# Young's modulus, Poisson's ratio and mean nearest-neighbour distance computed for crystals that contain selenium

The following table gives calculated Young's modulus, Poisson's ratio and mean nearest-neighbour distance for 10 crystals that contain selenium. The calculations used PBE+D3(BJ) and were carried out with the unnamed code.

\begin{tabular}{lrrrr}
\hline
crystal & structure & Young's modulus (GPa) & Poisson's ratio & mean nearest-neighbour distance (Å) \\
\hline
Al2SeS & P-6m2 & 48.42 & 0.2513 & 2.38 \\
WSeS & P-6m2 & 113.18 & 0.1933 & 2.46 \\
WMoSe3S & P3m1 & 106.25 & 0.1972 & 2.49 \\
Al3Tl3TeSe5 & Cm & 36.12 & 0.2636 & 2.51 \\
Sn3Se2S4 & P-3m1 & 54.08 & 0.2411 & 2.63 \\
In3TeSeS & Cm & 33.56 & 0.2566 & 2.65 \\
W2Te3Se & P-6m2 & 101.04 & 0.1727 & 2.68 \\
NaAsSe2 & R-3m & 74.01 & 0.2379 & 2.77 \\
CdSe & NiAs type & 39.13 & 0.4037 & 2.84 \\
NaBiSe2 & R-3m & 60.50 & 0.2485 & 2.96 \\
\hline
\end{tabular}

Values of the mean nearest-neighbour distance lie between 2.38 Å, for Al2SeS, and 2.96 Å, for NaBiSe2. These data do not suggest a clear dependence of the mean nearest-neighbour distance on the Poisson's ratio.